### Outward shift of the neighbours and defect formation energy of sulfur vacancies in crystals that contain sulfur

The table below lists the outward shift of the neighbours and defect formation energy of 6 sulfur vacancies in crystals that contain sulfur. All values were calculated with PBEsol in VASP.

| crystal | crystal structure | defect | mean outward shift of neighbours (Å) | defect formation energy (eV) |
|---|---|---|---|---|
| Zr2HfS6 | P-3m1 | S vacancy (next to 3 Hf, 3 S and 1 Zr), cell of 35 atoms | −0.17 | −0.52 |
| As2S3 | – | S vacancy (site 1 of 6), sheet, cell of 19 atoms | −0.38 | 0.55 |
| In2S3 | R-3c | S vacancy, cell of 29 atoms | −0.18 | 1.04 |
| TiSn3S8 | R-3m | S vacancy (next to 3 Sn), cell of 23 atoms | 0.05 | 1.10 |
| BaHfS3 | I4/mcm | S vacancy (6-fold site), cell of 29 atoms | 0.28 | 3.37 |
| MgZn2S3 | R3m | S vacancy (next to 1 Mg and 3 Zn), cell of 23 atoms | −0.15 | 3.91 |

There is a general tendency for the defect formation energy and the outward shift of the neighbours to rise together, so a higher defect formation energy usually comes with a larger outward shift of the neighbours. The S vacancy in As2S3 and the S vacancy in Zr2HfS6 go against this tendency. The S vacancy in As2S3 has the higher defect formation energy of the two (0.55 eV against −0.52 eV), but its outward shift of the neighbours (−0.38 Å) is smaller than that of the S vacancy in Zr2HfS6 (−0.17 Å). Of the crystals in the table, the S vacancy in MgZn2S3 has the highest defect formation energy, at 3.91 eV, and the S vacancy in Zr2HfS6 has the lowest defect formation energy, at −0.52 eV. The defect energies are for neutral defects, with atoms exchanged with the pure elements.